**Computed density, bulk modulus, Debye temperature and volume per atom for a set of elemental crystals**

Each row gives the calculated density, bulk modulus, Debye temperature and volume per atom for one of 8 elemental crystals. The calculations used revTPSS, run in VASP 6.6.1.

```
crystal       density (g/cm³)  bulk modulus (GPa)  elastic Debye temperature (K)  volume per atom (Å³)
C (diamond)               3.5                 441                         2213.7                   5.6
Fe (bcc)                  8.5                 227                          512.8                  10.9
Cu (fcc)                  9.4                 178                          397.4                  11.2
Pt (fcc)                 21.6                 291                          233.9                  15.0
Mo (bcc)                 10.2                 284                          481.2                  15.6
Ti (fcc)                  4.7                 117                          390.8                  16.9
Au (fcc)                 19.2                 176                          165.2                  17.0
Sn (diamond)              5.6                  42                          192.4                  35.1
```

Of all entries, C has the highest Debye temperature, at 2213.7 K. Au has the lowest, at 165.2 K. The volume per atom and the Debye temperature broadly move in opposite directions across the table. An exception is Mo. With a larger volume per atom than Cu (15.6 Å³ and 11.2 Å³), it has the higher Debye temperature (481.2 K and 397.4 K).